Below are calculated values of the mean nearest-neighbour distance and band gap for 10 crystals that contain germanium. The method is r2SCAN+D3(BJ), and the program is GPAW. The column with the mean atomic mass is not a computed result. It is derived from the formula.

<table>
<tr><th>crystal</th><th>structure</th><th>mean atomic mass (u)</th><th>mean nearest-neighbour distance (Å)</th><th>band gap (eV)</th></tr>
<tr><td>Cs2GeF6</td><td>Fm-3m</td><td>50.27</td><td>2.12</td><td>7.301</td></tr>
<tr><td>Si3GeC4</td><td>P-43m</td><td>25.62</td><td>1.90</td><td>1.962</td></tr>
<tr><td>CdGeBr6</td><td>R3</td><td>83.06</td><td>2.53</td><td>1.700</td></tr>
<tr><td>GeI4</td><td>P-43m</td><td>116.05</td><td>2.52</td><td>1.239</td></tr>
<tr><td>Ga2GeSe</td><td>I-42d</td><td>72.76</td><td>2.45</td><td>0.942</td></tr>
<tr><td>ZrGeTe4</td><td>Cmc2_1</td><td>112.38</td><td>2.72</td><td>0.472</td></tr>
<tr><td>GeP</td><td>R-3m</td><td>51.80</td><td>2.34</td><td>0.000</td></tr>
<tr><td>GeC</td><td>NiAs type</td><td>42.32</td><td>2.18</td><td>0.000</td></tr>
<tr><td>Si5Ge4C3</td><td>P3m1</td><td>38.91</td><td>2.09</td><td>0.000</td></tr>
<tr><td>Ge2Sn2TeSe4S3</td><td>P3m1</td><td>76.86</td><td>2.59</td><td>0.000</td></tr>
</table>

The mean nearest-neighbour distance of ZrGeTe4 is 2.72 Å, the largest in the table. The mean nearest-neighbour distance of Si3GeC4 is 1.90 Å, the smallest. As a tendency, the mean nearest-neighbour distance is larger in crystals whose mean atomic mass is higher. This does not hold for every pair. Compare GeI4 with Ge2Sn2TeSe4S3. The mean atomic mass is higher for GeI4 (116.05 u) than for Ge2Sn2TeSe4S3 (76.86 u). Still, the mean nearest-neighbour distance of GeI4 is smaller, at 2.52 Å against 2.59 Å.